**Table of ionisation energy and electron affinity for films that contain scandium**

The ionisation energy and electron affinity of 8 films that contain scandium were calculated with LDA in GPAW and are tabulated below. Structures had previously been relaxed with PBE.

<table>
<tr><th>crystal</th><th>crystal structure</th><th>film</th><th>ionisation energy (eV)</th><th>electron affinity (eV)</th></tr>
<tr><td>ScAlGaN3(010)</td><td>Imm2</td><td>6.6 Å</td><td>4.86</td><td>3.0</td></tr>
<tr><td>ScInS3(010)</td><td>Cm</td><td>5.7 Å</td><td>5.94</td><td>4.8</td></tr>
<tr><td>YScInN3(110)</td><td>–</td><td>10 Å, Y at the surface</td><td>4.08</td><td>3.4</td></tr>
<tr><td>YSc2InN4(110)</td><td>–</td><td>10 Å, In at the surface</td><td>4.64</td><td>4.3</td></tr>
<tr><td>YScN2(110)</td><td>–</td><td>10 Å, Y at the surface</td><td>3.51</td><td>3.5</td></tr>
<tr><td>YSc2AlN4(110)</td><td>–</td><td>10 Å, Al at the surface</td><td>4.97</td><td>4.6</td></tr>
<tr><td>ScInN2(001)</td><td>–</td><td>9 Å, In at the surface</td><td>4.35</td><td>4.0</td></tr>
<tr><td>ScAlN2(001)</td><td>–</td><td>9 Å, Al at the surface</td><td>5.67</td><td>5.2</td></tr>
</table>

The electron affinity ranges from 3.0 eV for ScAlGaN3(010) to 5.2 eV for ScAlN2(001). The ionisation energy broadly follows the electron affinity: crystals whose electron affinity is larger mostly have a higher ionisation energy. The tendency does not hold for YScN2(110) and ScAlGaN3(010): the electron affinity of YScN2(110) is larger (3.5 eV against 3.0 eV), while its ionisation energy is lower (3.51 eV against 4.86 eV).